The formation energies shown for these 15 crystals that contain germanium come from PBE calculations run in SIESTA. Mean atomic masses come from the chemical formulas, not from the calculations.

| crystal | mean atomic mass (u) | formation energy (eV/atom) |
|---|---|---|
| GePb (I-4m2) | 140 | 0.283 |
| Si3Ge8SnPb2 (Cm) | 86 | 0.151 |
| Si4Ge6SnPb (C222) | 73 | 0.125 |
| Mg4GeC (P4/mmm) | 30 | 0.122 |
| Si3Ge2C5 (Cm) | 29 | 0.042 |
| Au2Ge2Te5 (P-3m1) | 131 | 0.001 |
| Li2CdSiGe2 (R3m) | 50 | -0.099 |
| Si7GeC8 (R3m) | 23 | -0.145 |
| Co3W3Si2Ge (P-6) | 95 | -0.151 |
| Li4Cu2GeSb (P-4m2) | 44 | -0.365 |
| PtRuSiGe (Pm) | 99 | -0.468 |
| MgSi2GeN4 (I-4) | 26 | -0.737 |
| Sr2GeTe3 (P-3m1) | 105 | -1.227 |
| Ba2GeTe3 (P-3m1) | 122 | -1.238 |
| Cs4TiGeCl12 (R-3m) | 60 | -1.864 |

The highest formation energy is found for GePb and the lowest for Cs4TiGeCl12, with 0.283 eV/atom and -1.864 eV/atom. In this table, the mean atomic mass and the formation energy show no clear relation. For the 3 crystals that contain lead, the mean formation energy comes to 0.186 eV/atom. For the others it comes to -0.511 eV/atom.